For 18 crystals of space group P4/mmm that contain platinum, the table gives the elastic constant C13 and Young's modulus calculated with EAM in LAMMPS 22 Jul 2025.

| crystal | C13 (GPa) | Young's modulus (GPa) |
|---|---|---|
| Fe9Pd2Pt | 136.67 | 116.29 |
| Fe6Ni5Pt | 135.14 | 122.35 |
| Fe5Ni2Pt3 | 173.86 | 129.31 |
| Fe4Ni3Pt | 141.36 | 130.86 |
| FeCo2Pt | 170.03 | 133.38 |
| FeCo6Pt | 165.45 | 137.41 |
| Ni2PdPt | 165.40 | 151.41 |
| Co9PdPt2 | 169.59 | 153.92 |
| AlNi6Pt | 136.84 | 156.07 |
| Co6PdPt | 166.53 | 156.11 |
| Co2NiPt | 178.57 | 158.86 |
| Co5Ni2Pt3 | 178.78 | 165.01 |
| Co7Pd6Pt | 172.90 | 173.76 |
| Fe2Co2NiPt | 172.48 | 177.86 |
| FeCo6Pt7 | 209.03 | 178.71 |
| Co2PdPt | 186.38 | 179.82 |
| Co3PdPt2 | 194.45 | 180.02 |
| AlCuPt6 | 221.11 | 186.64 |

As a rule, a higher elastic constant C13 goes with a higher Young's modulus in this table, though not in every case. Not every pair follows this. For Fe5Ni2Pt3, the elastic constant C13 is higher than for AlNi6Pt (173.86 GPa against 136.84 GPa), but the Young's modulus is lower (129.31 GPa against 156.07 GPa). Of the crystals in the table, 8 contain iron. Their mean Young's modulus is 140.77 GPa, while the remaining ones average 166.16 GPa.